For this exercise we computed the distance to the site's neighbours and change in volume per atom of 11 point defects in crystals that contain germanium with GFN1-xTB, using tblite 0.8.0, and collected the results in the following table.

\begin{tabular}{lrrrr}
\hline
crystal & crystal structure & defect & mean distance to neighbours (Å) & change in volume (\%) \\
\hline
Si7Ge & R-3m & As-doped, +0.8\% biaxial strain in the (0001) plane, cell of 32 atoms & 2.6507 & 0.4 \\
Ge3Sn5 & P-43m & As-doped, cell of 32 atoms & 2.6738 & 0.3 \\
Si2Ge5Sn3 & R3m & 6.67\% As & 2.6088 & 0.0 \\
Ge11Sn5 & Pmm2 & 9.09\% As & 2.5747 & -0.2 \\
GeSn & wurtzite & 5.56\% P & 2.6060 & -0.2 \\
Si4Ge7Sn & P3m1 & 25\% P & 2.5176 & -0.8 \\
Si4GeSn & P3m1 & P-doped, cell of 24 atoms & 2.4135 & -1.3 \\
Si5Ge6Sn & P3m1 & B-doped, cell of 36 atoms & 2.2126 & -2.5 \\
Si2Ge3Sn & I-4m2 & 3.7\% C & 2.0745 & -2.5 \\
Si4Ge7Sn3 & R3m & 14.3\% C & 2.2446 & -8.2 \\
SiGe & R3m & 25\% C & 2.2209 & -13.3 \\
\hline
\end{tabular}

- The change in volume per atom ranges from -13.3 % for SiGe with 25% C up to 0.4 % for As-doped Si7Ge.
- There is a general tendency in the table for the change in volume per atom to increase as the distance to the site's neighbours increases.
- Contrary to this tendency, SiGe with 25% C has a larger distance to the site's neighbours than Si2Ge3Sn with 3.7% C (2.2209 Å against 2.0745 Å), while its change in volume per atom is smaller (-13.3 % against -2.5 %).
- B-doped Si5Ge6Sn and SiGe with 25% C have nearly equal distances to the site's neighbours, 2.2126 Å and 2.2209 Å, yet quite different changes in volume per atom, -2.5 % and -13.3 %.